### Computed band gaps for a set of crystals that contain scandium

Listed in the table are the band gaps of 12 crystals that contain scandium, computed with LDA (VWN) using the FLEUR MaX-R8.1 code. Before these calculations, the structures had been relaxed with another method, rev-vdW-DF2. Do not mistake the mean atomic mass for a computed property, because it comes straight from the formula of each crystal.

| crystal | structure | mean atomic mass (u) | band gap (eV) |
|---|---|---|---|
| ScInGe2Te5 | P3m1 | 104.8 | 0.000 |
| Sc2MnGeTe5 | P3m1 | 95.1 | 0.000 |
| ScGeSbTe4 | R3m | 107.1 | 0.000 |
| ScInPCl | P4mm | 56.5 | 0.000 |
| ScInPI | P4mm | 79.4 | 0.000 |
| Sc2SnTe4 | R-3m | 102.7 | 0.265 |
| Sc4GeTe7 | P-3m1 | 95.5 | 0.345 |
| Sc3GeSbSe7 | P3m1 | 73.5 | 0.412 |
| Sc2Ge2Se5 | P-3m1 | 70.0 | 0.718 |
| ScGe2SbS5 | P3m1 | 52.5 | 0.731 |
| Sc2Ge2Se2S3 | P3m1 | 54.4 | 0.814 |
| Sc2Ge2O5 | P-3m1 | 35.0 | 0.963 |

Crystals with a higher mean atomic mass tend to have a smaller band gap, although the trend is not strict. Not every pair follows this pattern. Compare Sc4GeTe7 and ScInPCl: Sc4GeTe7 has the higher mean atomic mass, 95.5 u to 56.5 u, and still its band gap, 0.345 eV, is larger than the 0.000 eV of ScInPCl. It helps to split the table in two. Of the crystals, 3 contain indium, and their mean band gap is 0.000 eV, whereas the other crystals have a mean of 0.472 eV.